Crystals of space group Pmm2 and their calculated minimum optical phonon frequency and density

For 13 crystals of space group Pmm2 the table gives minimum optical phonon frequency and density. The numbers were calculated with PET-OMat-S, run in UPET 0.3.1.

```
crystal       min. optical phonon at Γ (cm⁻¹)  density (g/cm³)
CrMoN2                                  160.6              8.0
TaWN2                                   142.2             15.3
AlNi2Cu                                 136.4              7.4
CoCu3                                   107.3              8.9
Ti3Zn                                    76.0              5.3
TaWAs2                                   75.8             12.6
TiGa3In2Sb6                              29.8              5.2
CuAgSnBi                                 22.9              9.0
Mg3HgTe3S                                19.1              4.4
AlGa3Sb3N                               -42.5              5.3
Zr3Hf2Ti3Si8                            -85.0              6.1
Al5Ni2AgRu                              -88.6              5.2
CrMoO6                                 -399.6              3.3
```

Sort by density and the minimum optical phonon frequency mostly climbs along, though a few crystals step out of line. Take Zr3Hf2Ti3Si8 and TiGa3In2Sb6: the density is higher for Zr3Hf2Ti3Si8 (6.1 g/cm³ against 5.2 g/cm³), but the minimum optical phonon frequency is lower (-85.0 cm⁻¹ against 29.8 cm⁻¹).

A further case that does not fit is TaWAs2 against CrMoN2. Here TaWAs2 has the higher density, 12.6 g/cm³ to 8.0 g/cm³, but its minimum optical phonon frequency is lower, 75.8 cm⁻¹ to 160.6 cm⁻¹. TaWN2 has the highest density in the table, 15.3 g/cm³, while CrMoO6 has the lowest, 3.3 g/cm³.

Look for negative entries in the phonon frequencies. Those are imaginary frequencies written with a minus sign, and they tell us the structure isn't stable as it stands.